### Computed mean nearest-neighbour distances for crystals of four elements

The following table gives the mean nearest-neighbour distances of 14 crystals of four elements, as calculated with PET-MAD-S 1.6 in UPET. The mean atomic mass given in the table was not a result of the calculations but followed directly from the chemical formula.

<table>
<tr><th>crystal</th><th>mean nearest-neighbour distance (Å)</th><th>mean atomic mass (u)</th></tr>
<tr><td>In2AgAu11Sn2 (I4/mmm)</td><td>2.9629</td><td>171.3</td></tr>
<tr><td>Rb2SI3Br3 (R3m)</td><td>2.8881</td><td>91.5</td></tr>
<tr><td>Ba4H3Cl4F (I-42m)</td><td>2.8437</td><td>59.4</td></tr>
<tr><td>CdHg3Te3S (R3m)</td><td>2.6918</td><td>141.1</td></tr>
<tr><td>BaAlGeF (P4/nmm)</td><td>2.6193</td><td>64.0</td></tr>
<tr><td>ScVAlAs (Pm)</td><td>2.5706</td><td>49.5</td></tr>
<tr><td>Al4Cd2Se7S (R3m)</td><td>2.5392</td><td>65.5</td></tr>
<tr><td>Zn5Cd5Se8S2 (Cm)</td><td>2.4804</td><td>79.2</td></tr>
<tr><td>AlIn2Sb2N (I-4m2)</td><td>2.4543</td><td>85.7</td></tr>
<tr><td>Pb2BiPS6 (C2/m)</td><td>2.4506</td><td>84.7</td></tr>
<tr><td>CuSnPF (P4/mmm)</td><td>2.2307</td><td>58.1</td></tr>
<tr><td>Si6Ge3Pb2C5 (P3m1)</td><td>2.1044</td><td>53.8</td></tr>
<tr><td>TiSi4GeN8 (Pm)</td><td>1.7487</td><td>24.6</td></tr>
<tr><td>NaLiP2F12 (R-3m)</td><td>1.6814</td><td>20.0</td></tr>
</table>

Among these crystals, NaLiP2F12 had the smallest mean nearest-neighbour distance (1.6814 Å) and In2AgAu11Sn2 the largest (2.9629 Å). A tendency was apparent for the mean atomic mass to be higher in crystals whose mean nearest-neighbour distance was larger. A comparison of Ba4H3Cl4F and AlIn2Sb2N gave a contrary result: Ba4H3Cl4F had a larger mean nearest-neighbour distance (2.8437 Å, against 2.4543 Å for AlIn2Sb2N), but its mean atomic mass was lower (59.4 u, against 85.7 u). ScVAlAs and Pb2BiPS6 also departed from the tendency: the mean nearest-neighbour distance of ScVAlAs was larger (2.5706 Å compared with 2.4506 Å), but its mean atomic mass (49.5 u) was lower than the mean atomic mass of Pb2BiPS6 (84.7 u).